Elastic constant C12, density and elastic constant C44 of selected crystals of three elements

The elastic constant C12, density and elastic constant C44 of 15 crystals of three elements were determined by PET-OMat-S calculations in UPET 0.3.1 and are presented below.

```json
[
  {"crystal": "ZrMo2N3 (P6_322)", "C12 (GPa)": 196.84, "density (g/cm³)": 8.3, "C44 (GPa)": 202.4},
  {"crystal": "Ta2NbN3 (P-6)", "C12 (GPa)": 212.97, "density (g/cm³)": 11.8, "C44 (GPa)": 188.4},
  {"crystal": "TaW2N3 (R32)", "C12 (GPa)": 204.76, "density (g/cm³)": 15.4, "C44 (GPa)": 135.4},
  {"crystal": "Si2PbN4 (I-42d)", "C12 (GPa)": 120.87, "density (g/cm³)": 6.3, "C44 (GPa)": 120.0},
  {"crystal": "ZrCoP (half-Heusler)", "C12 (GPa)": 103.74, "density (g/cm³)": 6.5, "C44 (GPa)": 79.0},
  {"crystal": "TiWN (I4_1md)", "C12 (GPa)": 183.12, "density (g/cm³)": 11.0, "C44 (GPa)": 67.6},
  {"crystal": "Co10NiAg (P3m1)", "C12 (GPa)": 135.39, "density (g/cm³)": 9.1, "C44 (GPa)": 57.8},
  {"crystal": "Ti3SiC4 (P-43m)", "C12 (GPa)": 141.15, "density (g/cm³)": 3.6, "C44 (GPa)": 57.2},
  {"crystal": "TmNiP (half-Heusler)", "C12 (GPa)": 72.61, "density (g/cm³)": 8.4, "C44 (GPa)": 48.5},
  {"crystal": "Si5Ge5C2 (P3m1)", "C12 (GPa)": 36.90, "density (g/cm³)": 4.0, "C44 (GPa)": 47.1},
  {"crystal": "LaAl2As2 (P-3m1)", "C12 (GPa)": 57.02, "density (g/cm³)": 5.0, "C44 (GPa)": 46.1},
  {"crystal": "Ni2RuGe (Heusler)", "C12 (GPa)": 231.89, "density (g/cm³)": 9.7, "C44 (GPa)": 35.9},
  {"crystal": "SrZn3Ga (I4mm)", "C12 (GPa)": 13.67, "density (g/cm³)": 5.6, "C44 (GPa)": 26.1},
  {"crystal": "Li18Si3Pb5 (P3m1)", "C12 (GPa)": 27.85, "density (g/cm³)": 4.4, "C44 (GPa)": 13.8},
  {"crystal": "ScTaV4 (F-43m)", "C12 (GPa)": 174.21, "density (g/cm³)": 7.5, "C44 (GPa)": 2.0}
]
```

With some exceptions, the crystals with a higher elastic constant C12 also show a higher density. This tendency is not without exceptions. Although Ti3SiC4 has the higher elastic constant C12 (141.15 GPa against 72.61 GPa for TmNiP), its density of 3.6 g/cm³ is lower than that of TmNiP, 8.4 g/cm³. Similarly, ZrMo2N3 and Co10NiAg depart from the trend: although the elastic constant C12 of ZrMo2N3 is higher (196.84 GPa compared with 135.39 GPa), its density is lower (8.3 g/cm³ versus 9.1 g/cm³).